**Point defects in crystals that contain manganese: gap between filled and empty levels and maximum atomic spin moment**

Here are the gap between filled and empty levels and maximum atomic spin moment for 13 point defects in crystals that contain manganese. All values were calculated with PBEsol, using Quantum ESPRESSO 7.5.

```
crystal    crystal structure                                      defect  gap between filled and empty levels (eV)  max. spin moment of an atom (μB)
Cs2MnCl4              I4/mmm                  Fe-doped, cell of 28 atoms                                     0.205                              4.22
MnF2                P4_2/mnm                  Cr-doped, cell of 24 atoms                                     0.681                              4.08
Mg3MnO4                Pm-3m            H interstitial, cell of 33 atoms                                     0.340                              3.84
Sr3VMnO8                 R3m  Sr vacancy (site 1 of 3), cell of 25 atoms                                     0.000                              0.82
Li2MnF4                 Cmmm                Mn vacancy, cell of 27 atoms                                     0.000                              3.62
BaMnO3              P6_3/mmc  Ba vacancy (site 2 of 2), cell of 39 atoms                                     0.000                              2.28
NaMnO2                   P-1                Mn vacancy, cell of 23 atoms                                     0.455                              2.93
TiMnO3                   R3c                Mn vacancy, cell of 39 atoms                                     0.142                              3.76
NaMnSb                P4/nmm                  Fe-doped, cell of 24 atoms                                     0.000                              3.56
Ba2TiMnO6              Fm-3m                  Pb-doped, cell of 40 atoms                                     0.895                              2.34
KMnF3       cubic perovskite                  Ni-doped, cell of 40 atoms                                     0.862                              4.05
MgMn3Te4               P-4m2  Mn vacancy (site 1 of 2), cell of 31 atoms                                     0.000                              4.07
LiMnO2                  Fddd                Mn vacancy, cell of 31 atoms                                     0.298                              3.06
```

Comparing the gap between filled and empty levels with the maximum atomic spin moment, there is no clear relation between them for this set of crystals.